Computed elastic constant C13, Poisson's ratio and volume per atom in crystals of space group P3m1

For 18 crystals of space group P3m1, the elastic constant C13, Poisson's ratio and volume per atom were calculated with PET-OMat-S, using UPET. The values are collected below.

```
crystal      C13 (GPa)  Poisson's ratio  volume per atom (Å³)
Al3Ga3BiAs5       30.8            0.258                 25.17
YInN2             86.1            0.343                 17.17
HfCrC             79.8            0.317                 12.98
Ti2NbCN2         178.2            0.263                 10.29
Ti4WCN4          110.9            0.262                 10.09
AlIn2As3          28.4            0.270                 27.50
Mn3CuAg2          58.0            0.312                 14.71
Ga3As2P           29.1            0.236                 22.81
Ti2VCN2          172.3            0.254                  9.48
ZrHf2CN2         139.8            0.230                 12.16
FeRhBiAs          63.2            0.317                 18.71
TiCrSiC3          99.3            0.335                 11.56
Mg3CdO4           79.7            0.333                 13.37
GeSn              20.7            0.254                 30.19
AlCoNi            76.1            0.295                 11.79
MgZnCd2S4         38.7            0.341                 23.88
AlGaBi2           17.6            0.265                 33.82
Ta2CoCuSn2        98.3            0.327                 17.09
```

The highest elastic constant C13 in the set belongs to Ti2NbCN2 at 178.2 GPa, the lowest to AlGaBi2 at 17.6 GPa. The volume per atom and the elastic constant C13 tend to run against each other. A larger volume per atom usually comes with a lower elastic constant C13. Ta2CoCuSn2 and AlCoNi go the other way. Although the volume per atom of Ta2CoCuSn2 is larger (17.09 Å³ versus 11.79 Å³), its elastic constant C13 of 98.3 GPa is higher than the 76.1 GPa found for AlCoNi. The tendency also breaks for YInN2 and Mn3CuAg2. The volume per atom is larger for YInN2 (17.17 Å³) than for Mn3CuAg2 (14.71 Å³), yet the elastic constant C13 is higher for YInN2 (86.1 GPa) than for Mn3CuAg2 (58.0 GPa). The volume per atom is almost equal for Ti2NbCN2 (10.29 Å³) and Ti4WCN4 (10.09 Å³), but the elastic constant C13 is 178.2 GPa for the first and 110.9 GPa for the second. Split by whether they contain nitrogen, the crystals give mean elastic constants C13 of 137.5 GPa (the 5 that do) and 55.4 GPa (the rest).